**Computed values for crystals that contain titanium: electronic permittivity, mean nearest-neighbour distance, Debye temperature and birefringence**

The table lists the electronic permittivity, mean nearest-neighbour distance, Debye temperature and birefringence of 8 crystals that contain titanium. All values were calculated with PBE in VASP 6.6.1.

```
crystal,electronic relative permittivity,mean nearest-neighbour distance (Å),elastic Debye temperature (K),"birefringence, extraordinary less ordinary index"
SrTiO3 (R3m),5.9,2.0582,489,-0.0621
BaSrHfTiO6 (F-43m),5.3,2.1792,534,0.0000
TiSiO4 (F-43m),2.6,1.6623,456,0.0000
TiGeO4 (F-43m),2.7,1.7606,368,0.0000
LaTi2TaO8 (I-4m2),5.3,1.8962,432,0.2145
TiGeO3 (cubic perovskite),9.7,2.1021,610,0.0000
Hf3TiO8 (P-43m),5.5,2.0044,364,0.0000
SrTi2PbO6 (Fm-3m),7.4,2.1416,556,0.0000
```

The mean nearest-neighbour distance and the Debye temperature tend to rise together. A larger mean nearest-neighbour distance is mostly found with a higher Debye temperature. Against this tendency, the Debye temperature of Hf3TiO8 (364 K) is lower than that of TiSiO4 (456 K), although Hf3TiO8 has a larger mean nearest-neighbour distance (2.0044 Å against 1.6623 Å). Of these crystals, 3 contain strontium. Their mean Debye temperature is 526 K. For the others, it is 446 K. The Debye temperature ranges from 364 K for Hf3TiO8 to 610 K for TiGeO3.